The minimum direct gap, electron affinity and ionisation energy of 8 sheets that contain sulfur were calculated with LDA in GPAW, and the results are collected in the following table. Before these calculations, the structures were relaxed with r2SCAN+D3(BJ), a different method.

| crystal | form | minimum direct gap (eV) | electron affinity (eV) | ionisation energy (eV) |
|---|---|---|---|---|
| Hf2TiS6 | 2 layers | 0.51 | 5.8 | 6.332 |
| WMoS4 | single layer | 1.75 | 4.4 | 6.053 |
| WS3 | 2 layers | 1.14 | 4.9 | 6.017 |
| NbS2Br2 | single layer | 1.67 | 4.1 | 5.762 |
| GaS | 4 layers | 1.74 | 4.0 | 5.740 |
| MoS2 | 5 layers | 1.64 | 4.6 | 5.575 |
| SrBiS2F | 2 layers | 0.59 | 4.9 | 5.423 |
| SiS | single layer | 0.17 | 4.9 | 5.110 |

As a rule, though not without exceptions, a larger electron affinity goes together with a smaller minimum direct gap in this table. One exception is Hf2TiS6 compared with SiS. Its electron affinity of 5.8 eV exceeds the 4.9 eV of SiS, while its minimum direct gap of 0.51 eV is larger than the 0.17 eV of SiS. Of all the crystals in the table, Hf2TiS6 has the largest electron affinity, 5.8 eV, and GaS the smallest, 4.0 eV.